# Calculated maximum zone-centre phonon frequency without LO shift and transverse speed of sound for crystals of three elements

Below are 11 crystals of three elements with their maximum zone-centre phonon frequency without LO shift and transverse speed of sound, all computed at the rigid-ion Morse level using LAMMPS.

| crystal | structure | max. phonon at Γ, no LO shift (cm⁻¹) | transverse speed of sound (km/s) |
|---|---|---|---|
| LiAlO2 | R-3m | 848.62 | 5.6 |
| MgZn6O7 | Imm2 | 679.31 | 2.6 |
| TiSiO4 | C222_1 | 1057.47 | 3.5 |
| TiSiO4 | Fmmm | 1024.90 | 3.5 |
| NiSnO3 | R3c | 796.82 | 3.9 |
| Mg5Zn2O7 | R-3m | 718.47 | 4.8 |
| Al2SnO5 | Cmcm | 930.14 | 4.2 |
| ZnSiO3 | Amm2 | 960.59 | 3.9 |
| Ca3ZnO4 | R-3m | 635.09 | 3.6 |
| Sr3ZnO4 | Pm-3m | 485.17 | 3.0 |
| Sc2Sn2O7 | Fd-3m | 904.62 | 4.2 |

For these crystals, knowing the transverse speed of sound says little about the maximum zone-centre phonon frequency without LO shift. The 3 crystals that contain silicon have a mean maximum zone-centre phonon frequency without LO shift of 1014.32 cm⁻¹, the others 749.78 cm⁻¹. The highest maximum zone-centre phonon frequency without LO shift in the table belongs to TiSiO4 (C222_1) (1057.47 cm⁻¹), the lowest to Sr3ZnO4 (485.17 cm⁻¹).